**Calculated density and Young's modulus of crystals of space group Amm2**

Calculated values of density and Young's modulus are given for 9 crystals of space group Amm2. All calculations were carried out in UPET at the PET-MAD-S 1.6 level.

```
crystal       density (g/cm³)  Young's modulus (GPa)
WMoS3O                    6.7                    205
Zr3HfC3N                  8.2                    391
Ta2NbCN2                 11.8                    406
TiVWN3                    9.5                    560
Zn4TeSeS2                 4.9                     77
ZrTiGe2                   6.7                    104
AlGa3Sb2P2                4.6                     92
Ti4Ta2WMoSi8              7.4                    188
TaWSi2Ge2                10.7                    325
```

For most crystals in the table, a higher Young's modulus is accompanied by a higher density. Against this tendency, the density of WMoS3O (6.7 g/cm³) is lower than that of Ti4Ta2WMoSi8 (7.4 g/cm³), even though the Young's modulus of WMoS3O (205 GPa) is higher than that of Ti4Ta2WMoSi8 (188 GPa). The highest density in the table is found for Ta2NbCN2 (11.8 g/cm³), the lowest for AlGa3Sb2P2 (4.6 g/cm³).